# Change in volume per atom and distance to the site's neighbours across a set of mercury-doped crystals

We start from 14 mercury-doped crystals. For each of them the table gives the change in volume per atom and distance to the site's neighbours, calculated at the GFN1-xTB level with tblite 0.8.0.

```
crystal     crystal structure                                                                defect  change in volume (%)  mean distance to neighbours (Å)
AlP               zinc blende                                            Hg-doped, cell of 32 atoms                 1.078                             2.65
Ga3InAs4                 Amm2                                            Hg-doped, cell of 32 atoms                 0.733                             2.63
InP                  wurtzite                                            Hg-doped, cell of 48 atoms                -0.187                             2.60
In5As3P2                 Imm2                                            Hg-doped, cell of 30 atoms                -0.415                             2.62
GaAlAs2                 I-4m2                                            Hg-doped, cell of 32 atoms                 1.888                             2.67
BAs               zinc blende                                            Hg-doped, cell of 32 atoms                 5.729                             2.37
Al6GaP7                    Cm                                            Hg-doped, cell of 42 atoms                 0.870                             2.65
GaAs              zinc blende                                            Hg-doped, cell of 32 atoms                 1.240                             2.71
AlGa2InAs4                R3m                                            Hg-doped, cell of 48 atoms                 0.649                             2.69
AlGa4As5                  R3m                                            Hg-doped, cell of 30 atoms                 1.055                             2.69
Al6GaSbP6                 R3m                                            Hg-doped, cell of 42 atoms                 0.570                             2.79
Al2In3AsP4                 Cm                                            Hg-doped, cell of 30 atoms                -0.250                             2.61
Al2Ga4As5N                 Pm                                            Hg-doped, cell of 24 atoms                 1.372                             2.61
Al2AsP                    R3m  Hg-doped, +4.5% biaxial strain in the (0001) plane, cell of 28 atoms                 0.549                             2.74
```

The change in volume per atom does not follow the distance to the site's neighbours in any recognisable way in this set.